Computed density of states near the Fermi level and work function for films that contain nickel

Table 1 lists the density of states near the Fermi level and work function of 18 films that contain nickel. I calculated all values with r2SCAN in VASP. Before these calculations, I had relaxed all structures with PBEsol.

| crystal | crystal structure | film | DOS within 0.2 eV of the Fermi level (states/eV per atom) | work function (eV) |
|---|---|---|---|---|
| FeNi2(001) | P2/m | 18.1 Å | 0.8 | 5.01 |
| Ni3Te2(010) | P2_1/m | 5.6 Å | 0.8 | 4.67 |
| Al5Ni2(100) | C2/m | 13.3 Å | 0.4 | 4.05 |
| MnFe2Ni3(110) | Pmmm | 4.0 Å | 0.7 | 4.71 |
| Fe3Ni(111) | Cu3Au type | 8.0 Å | 1.0 | 5.08 |
| TiAlNiRu(110) | P4mm | 4.3 Å | 0.7 | 4.60 |
| NiPtSi2(100) | Pmn2_1 | 14.0 Å | 0.3 | 4.92 |
| CoNiSi4(110) | I4_1/amd | 5.7 Å | 0.5 | 4.95 |
| NiRuSi4(101) | P4/mmm | 9.5 Å | 0.5 | 5.12 |
| Sc2Ni2Sn(100) | P4/mbm | 3.5 Å | 0.7 | 3.21 |
| NiCu(110) | P4/mmm | 10.5 Å | 1.3 | 4.86 |
| NiCu6(001) | – | 8 Å, Cu at the surface | 0.4 | 4.55 |
| ZnGaNi2(110) | P4/mmm | 6.1 Å | 0.5 | 4.87 |
| AlNiRuSi3(101) | – | 13 Å, Al at the surface | 0.4 | 4.33 |
| Be3Ni(100) | I4/mmm | 6.3 Å | 0.4 | 4.70 |
| AlNi(11-20) | P3m1 | 5.4 Å | 0.8 | 4.38 |
| NiS2(001) | Pa-3 | 8.3 Å | 0.6 | 4.90 |
| CoNi6(100) | C2/m | 9.9 Å | 1.1 | 4.62 |

- In this table I find no clear relation between the work function and the density of states near the Fermi level.
- A similar work function does not imply a similar density of states near the Fermi level here. The work function of NiPtSi2(100) is 4.92 eV and that of NiCu(110) is 4.86 eV, but their densities of states near the Fermi level are 0.3 states/eV per atom and 1.3 states/eV per atom.
- In this set, the work function is largest for NiRuSi4(101) and smallest for Sc2Ni2Sn(100), at 5.12 eV and 3.21 eV respectively.